This table covers bulk modulus, minimum optical phonon frequency and longitudinal speed of sound for 11 crystals that contain phosphorus. The numbers come from calculations. They were run in VASP with PBEsol.

```
crystal,structure,bulk modulus (GPa),min. optical phonon at Γ (cm⁻¹),longitudinal speed of sound (km/s)
Al3As2P,Cmc2_1,77.01,74,6.3
Al5InP6,P31m,83.34,82,7.0
BaIn2P2,P6_3/mmc,53.53,33,4.3
Ta2AsP,Imm2,205.09,131,5.5
Al2PN,R-3m,150.36,221,7.9
Nb2V2Si4As3P,I4mm,168.02,117,7.1
Ca3Ag3AsP2,P-6,75.02,75,5.0
YRu2P2,I4/mmm,181.97,115,6.5
Al2GaSb2P,Imm2,60.97,60,5.0
Y3AlP4,Pm-3m,87.64,-132,6.2
LiNi2P2,I4/mmm,134.23,166,6.3
```

- The top value of the minimum optical phonon frequency belongs to Al2PN: 221 cm⁻¹. The bottom value belongs to Y3AlP4: -132 cm⁻¹.
- The bulk modulus and the minimum optical phonon frequency tend to rise together. A higher bulk modulus usually comes with a higher minimum optical phonon frequency. Some crystals may not follow.
- An exception is YRu2P2 compared with LiNi2P2. Its bulk modulus is higher: 181.97 GPa versus 134.23 GPa. Its minimum optical phonon frequency is lower: 115 cm⁻¹ versus 166 cm⁻¹.
- The same kind of exception appears with Y3AlP4 and Ca3Ag3AsP2. Y3AlP4 has the higher bulk modulus of the two. It has 87.64 GPa, and Ca3Ag3AsP2 has 75.02 GPa. The minimum optical phonon frequency of Y3AlP4 is nonetheless lower. Y3AlP4 has -132 cm⁻¹, and Ca3Ag3AsP2 has 75 cm⁻¹.

Look at the negative entries in this table. A negative frequency here stands for an imaginary one. An imaginary frequency means the structure is not stable in this form. Calculations like these leave one question open. Can each crystal actually be made? They do not say, and some crystals here are only predicted.